# Worked example with films with (11-20) faces and their work function and density of states near the Fermi level

Each row of the table below is one of 12 films with (11-20) faces. The columns give the work function and density of states near the Fermi level, which we calculated with LDA in SIESTA. The structures used here came from an earlier relaxation with PBEsol.

```
crystal           crystal structure                     film  work function (eV)  DOS within 0.2 eV of the Fermi level (states/eV per atom)
Al2InAsN2(11-20)               P3m1                    8.7 Å                4.51                                                        0.1
AlGaPN(11-20)                   R3m                    5.1 Å                4.63                                                        0.4
LiTiO2(11-20)                  R-3m                    8.6 Å                2.97                                                        0.4
CoNiIrSi6(11-20)               P3m1                    3.9 Å                4.83                                                        0.4
TaWN2(11-20)                   P3m1                    7.6 Å                3.75                                                        0.4
TiB2(11-20)                  P6/mmm                    6.0 Å                4.73                                                        0.5
Y2HfB6(11-20)                     –  10 Å, Hf at the surface                4.17                                                        0.6
HfTaN2(11-20)                 P-6m2                    7.5 Å                3.86                                                        0.6
TaNbC(11-20)                   P3m1                    7.8 Å                3.35                                                        0.6
ZrWC2(11-20)                  P-6m2                    4.6 Å                3.61                                                        0.7
ZnCoSO(11-20)                  P3m1                    6.9 Å                5.13                                                        0.7
TiCu(11-20)                 WC type                    7.9 Å                3.04                                                        1.2
```

Of all the crystals, ZnCoSO(11-20) had the largest work function (5.13 eV), while LiTiO2(11-20) had the smallest (2.97 eV). We looked for a trend between the density of states near the Fermi level and the work function and did not find one in this table.